The table holds formation energy and mean nearest-neighbour distance for 10 crystals of two elements. The values come from PBEsol calculations run in the unnamed plane-wave code.

\begin{tabular}{lrr}
\hline
crystal & formation energy (eV/atom) & mean nearest-neighbour distance (Å) \\
\hline
OsPb (P2\_13) & 1.10 & 2.7481 \\
VCu (CsCl type) & 0.30 & 2.5288 \\
Mg2Cd (antifluorite) & 0.04 & 2.8869 \\
Ag3Au (Fm-3m) & -0.01 & 2.7969 \\
Ga2Ni (P-3m1) & -0.19 & 2.4528 \\
CoSi (P6/mmm) & -0.53 & 2.3211 \\
La4O (Pm-3m) & -1.17 & 2.7611 \\
SbO2 (C2/c) & -1.41 & 2.0065 \\
Y2O3 (C2/m) & -3.63 & 2.2209 \\
CaF2 (rutile) & -3.89 & 2.2421 \\
\hline
\end{tabular}

On the whole, sorting by formation energy also sorts by mean nearest-neighbour distance, with some departures. OsPb goes against this: its formation energy is higher than that of Mg2Cd (1.10 eV/atom against 0.04 eV/atom), yet its mean nearest-neighbour distance is smaller (2.7481 Å against 2.8869 Å). Mean formation energy: -2.07 eV/atom for the 3 crystals that contain oxygen, -0.45 eV/atom for the rest. Formation energy ranges from -3.89 eV/atom for CaF2 to 1.10 eV/atom for OsPb.